## Oxygen vacancies: maximum shift of a host atom, gap between filled and empty levels and outward shift of the neighbours

Here are 11 oxygen vacancies with their maximum shift of a host atom, gap between filled and empty levels and outward shift of the neighbours. The values come from PBEsol calculations run in VASP.

```
crystal    crystal structure                                                                                      defect  max. shift of a host atom (Å)  gap between filled and empty levels (eV)  mean outward shift of neighbours (Å)
Cu2O                   Pn-3m                                                                 O vacancy, cell of 23 atoms                            0.3                                     0.943                                  -0.3
AlAsO4                   I-4                                                                 O vacancy, cell of 29 atoms                            0.5                                     3.825                                  -0.2
InCu7O4                 P2/m                                                   O vacancy (3-fold site), cell of 23 atoms                            0.6                                     0.260                                  -0.2
Ti3PbO8                 Cmmm                                    O vacancy (next to 1 O, 1 Pb and 2 Ti), cell of 23 atoms                            0.8                                     1.530                                  -0.2
GeO2                P4_2/mnm                          O vacancy, −2% biaxial strain in the (001) plane, cell of 23 atoms                            0.6                                     2.232                                  -0.2
SiO2                      P1                                                   O vacancy (site 1 of 8), cell of 23 atoms                            0.3                                     4.729                                  -0.2
SiGeSn2O8               Cmmm                                         O vacancy (next to 1 Ge and 2 Sn), cell of 23 atoms                            0.2                                     1.544                                  -0.1
Sc2AlGaO6                 R3                                                   O vacancy (site 2 of 2), cell of 39 atoms                            0.5                                     2.652                                  -0.1
GeSn3O8                  R-3                                         O vacancy (next to 1 Ge and 2 Sn), cell of 23 atoms                            0.4                                     1.091                                   0.0
MgZnO2                Pmn2_1  O vacancy (next to 3 Mg and 1 Zn), +2% biaxial strain in the (001) plane, cell of 31 atoms                            0.3                                     1.812                                   0.0
MoPO5                   P4/n                                                   O vacancy (1-fold site), cell of 27 atoms                            0.5                                     0.272                                   0.5
```

The largest gap between filled and empty levels belongs to the O vacancy in SiO2 (4.729 eV), the smallest to the O vacancy in InCu7O4 (0.260 eV). Maximum shift of a host atom and gap between filled and empty levels don't follow each other in any obvious way here.